Here we list 12 crystals that contain zinc together with their effective electron mass and minimum direct gap. The values are results of PW91 calculations that we run in GPAW. A relaxation with PBEsol provides the crystal structures for these calculations.

| crystal | structure | electron mass (mₑ) | minimum direct gap (eV) |
|---|---|---|---|
| HfZnO3 | R3c | 0.40 | 3.7 |
| MgZnGe2O6 | R3 | 0.28 | 3.1 |
| Mg3Zn5SeS7 | P3m1 | 0.20 | 1.8 |
| ZnS | P6_3mc | 0.18 | 2.2 |
| Zn4SeS3 | P-43m | 0.16 | 1.9 |
| CaZnCd2O4 | Amm2 | 0.16 | 0.6 |
| Zn2SeS | P3m1 | 0.14 | 1.4 |
| MgZnSe2 | P3m1 | 0.13 | 1.6 |
| MgZn2Se3 | I-4m2 | 0.13 | 1.7 |
| Zn6Te5Se | C2 | 0.09 | 1.2 |
| ZnHgS2 | P3m1 | 0.07 | 0.4 |
| Mg4ZnCdAs4 | Pm | 0.06 | 0.5 |

At the top of the range for effective electron mass stands HfZnO3 with 0.40 mₑ. At the bottom stands Mg4ZnCdAs4 with 0.06 mₑ. In most cases, a larger effective electron mass goes together with a larger minimum direct gap.

The tendency does not hold for CaZnCd2O4 and MgZnSe2. With 0.16 mₑ against 0.13 mₑ, CaZnCd2O4 has the larger effective electron mass, yet its minimum direct gap (0.6 eV) is smaller than that of MgZnSe2 (1.6 eV). On average, the effective electron mass comes to 0.28 mₑ for the 3 crystals that contain oxygen and to 0.13 mₑ for the rest.